We calculated lattice parameter a and density for 8 crystals of space group Pmn2_1 with RPBE+D3, using VASP 6.6.1. The table gives the results. The mean atomic mass column follows directly from each formula and was not calculated.

```
crystal	a (Å)	mean atomic mass (u)	density (g/cm³)
InAlSb2	4.511	96.33	4.90
AlInAs2	4.179	72.91	4.66
In2SeS	4.088	85.17	5.39
AlInP2	4.021	50.94	3.65
GaInS2	3.819	62.17	4.57
Al2PCl	3.665	30.10	1.98
GaCuS2	3.498	49.35	5.05
InAlN2	3.307	42.45	5.43
```

In this set, the density does not follow the mean atomic mass in any clear way. The density is highest for InAlN2, at 5.43 g/cm³, and lowest for Al2PCl, at 1.98 g/cm³.